# Density of states near the Fermi level and defect formation energy across point defects in crystals that contain rhodium

For 10 point defects in crystals that contain rhodium, the density of states near the Fermi level and defect formation energy given below were calculated at the PBEsol level using VASP 6.6.1.

\begin{tabular}{lrrrr}
\hline
crystal & crystal structure & defect & DOS within 0.4 eV of the Fermi level (states/eV per atom) & defect formation energy (eV) \\
\hline
PtRh & R-3m & Pt-on-Rh antisite, cell of 32 atoms & 1.5 & -0.04 \\
Al2CuRh & Pmm2 & Rh-on-Al antisite (next to 6 Cu and 2 Rh), cell of 24 atoms & 0.4 & 0.07 \\
Pt5Rh3 & I4/mmm & O interstitial, cell of 33 atoms & 1.5 & 1.34 \\
Rh2P & antifluorite & Rh vacancy, cell of 23 atoms & 0.4 & 1.80 \\
TiRh3 & Cu3Au type & Rh vacancy, cell of 31 atoms & 0.9 & 1.98 \\
Al4NiRhRu2 & Pmm2 & Ni-on-Al antisite (next to 6 Al, 2 Rh and 6 Ru), cell of 32 atoms & 0.4 & 2.14 \\
CuRh2Se4 & spinel & Rh vacancy, cell of 27 atoms & 0.5 & 2.21 \\
Al2RhIr & P4/mmm & Al vacancy, cell of 31 atoms & 0.2 & 2.36 \\
Al3Rh & Cu3Au type & Rh vacancy, cell of 31 atoms & 0.3 & 2.56 \\
CaRh2B2 & Fddd & Ca vacancy, cell of 29 atoms & 0.2 & 3.60 \\
\hline
\end{tabular}

The highest defect formation energy in the table belongs to the Ca vacancy in CaRh2B2 (3.60 eV). The lowest belongs to the Pt-on-Rh antisite in PtRh (-0.04 eV). Crystals with a higher density of states near the Fermi level tend to have a lower defect formation energy. The tendency does not hold for the Rh vacancy in TiRh3 and the Rh-on-Al antisite in Al2CuRh. Although the Rh vacancy in TiRh3 has a higher density of states near the Fermi level (0.9 states/eV per atom, against 0.4 states/eV per atom for the Rh-on-Al antisite in Al2CuRh), its defect formation energy of 1.98 eV is higher than the 0.07 eV of the Rh-on-Al antisite in Al2CuRh.